This entry records density of states near the Fermi level and net spin moment per atom of 9 films with (11-20) faces. The values were calculated with PBEsol, using FLEUR MaX-R8.1. The crystal structures had been relaxed with PBE beforehand.

```
crystal           crystal structure                    film  DOS within 0.2 eV of the Fermi level (states/eV per atom)  net moment per atom (μB)
TiMnSb2(11-20)                P-3m1                   8.0 Å                                                      0.724                      1.02
Ni2Au5Pd3(11-20)                  –  7 Å, Ni at the surface                                                      0.944                      0.22
FePd(11-20)                    R-3m                   9.5 Å                                                      0.915                      1.64
NiCu(11-20)                    R-3m                   7.5 Å                                                      1.077                      0.19
MnCu(11-20)                    R-3m                   9.0 Å                                                      0.866                      1.81
CoPt(11-20)                    R-3m                   8.1 Å                                                      1.310                      1.17
CoRh(11-20)                 WC type                   9.3 Å                                                      1.320                      1.34
CoCu(11-20)                    R-3m                   7.5 Å                                                      1.095                      0.86
CoRh2(11-20)                      –  8 Å, Co at the surface                                                      1.895                      1.07
```

Of the crystals listed, CoRh2(11-20) had the highest density of states near the Fermi level, 1.895 states/eV per atom, and TiMnSb2(11-20) the lowest density of states near the Fermi level, 0.724 states/eV per atom. No clear relation between net spin moment per atom and density of states near the Fermi level was found in this table. The 4 crystals that contain cobalt had a mean density of states near the Fermi level of 1.405 states/eV per atom, the others one of 0.905 states/eV per atom.